The band gaps given here for 11 crystals that contain germanium come from LAK calculations in VASP. Structures had been relaxed with PBEsol before these calculations. The formula, not the calculation, gives the mean atomic mass.

```
crystal,band gap (eV),mean atomic mass (u)
Li4MgGeO4 (C2/m),0.974,18.9
Si2GeN4 (Imma),2.946,26.4
SiGe2SnO8 (P1),3.941,35.0
Si5Ge (I-4m2),1.113,35.5
Fe3GeC (Pm-3m),0.000,50.4
SiGe5 (Imm2),0.982,65.2
Rb2GeSe3 (C2/m),1.971,80.1
Co4PtGe (P-6m2),0.000,83.9
ZrHfGeSe6 (P3m1),0.000,90.7
WSiGe (I4mm),0.000,94.9
PdPtSiGe (Pmc2_1),0.000,100.6
```

- SiGe2SnO8 and Si5Ge are close in mean atomic mass, at 35.0 u and 35.5 u, yet far apart in band gap, at 3.941 eV and 1.113 eV.
- A higher mean atomic mass tends to go with a smaller band gap.
- Rb2GeSe3 is an exception: its mean atomic mass is higher than that of Li4MgGeO4 (80.1 u against 18.9 u), yet its band gap is larger (1.971 eV against 0.974 eV).